Density of states near the Fermi level and Fermi velocity in crystals that contain tungsten, computed values

For 10 crystals that contain tungsten, density of states near the Fermi level and Fermi velocity were computed using PBE in FLEUR MaX-R8.1, and the results are collected below. The crystal structures were relaxed beforehand with PBEsol. Mean atomic masses come from the formulas, not from the calculations.

<table>
<tr><th>crystal</th><th>structure</th><th>DOS within 0.2 eV of the Fermi level (states/eV per atom)</th><th>mean Fermi velocity (×10⁵ m/s)</th><th>mean atomic mass (u)</th></tr>
<tr><td>AlWC2</td><td>P-6m2</td><td>0.2</td><td>8.0</td><td>59</td></tr>
<tr><td>NbW2</td><td>I4/mmm</td><td>0.4</td><td>8.4</td><td>154</td></tr>
<tr><td>NbWC2</td><td>P4/mmm</td><td>0.4</td><td>8.1</td><td>75</td></tr>
<tr><td>WB2</td><td>P6/mmm</td><td>0.5</td><td>7.6</td><td>68</td></tr>
<tr><td>TaWMo</td><td>P3m1</td><td>0.5</td><td>7.5</td><td>154</td></tr>
<tr><td>WMo</td><td>Imma</td><td>0.5</td><td>7.1</td><td>140</td></tr>
<tr><td>CoNiW2</td><td>Pmmm</td><td>0.7</td><td>3.9</td><td>121</td></tr>
<tr><td>Ru3W</td><td>Cu3Au type</td><td>0.9</td><td>5.0</td><td>122</td></tr>
<tr><td>AlCo2W</td><td>Heusler</td><td>1.0</td><td>2.2</td><td>82</td></tr>
<tr><td>WSi</td><td>CsCl type</td><td>1.1</td><td>4.7</td><td>106</td></tr>
</table>

In general, the Fermi velocity falls as the density of states near the Fermi level rises, with a few departures. Not every pair fits. NbW2 has 0.4 states/eV per atom for the density of states near the Fermi level and AlWC2 has 0.2 states/eV per atom, but the Fermi velocity of NbW2 (8.4 ×10⁵ m/s) is higher than that of AlWC2 (8.0 ×10⁵ m/s). Of all entries, NbW2 has the highest Fermi velocity (8.4 ×10⁵ m/s) and AlCo2W the lowest (2.2 ×10⁵ m/s).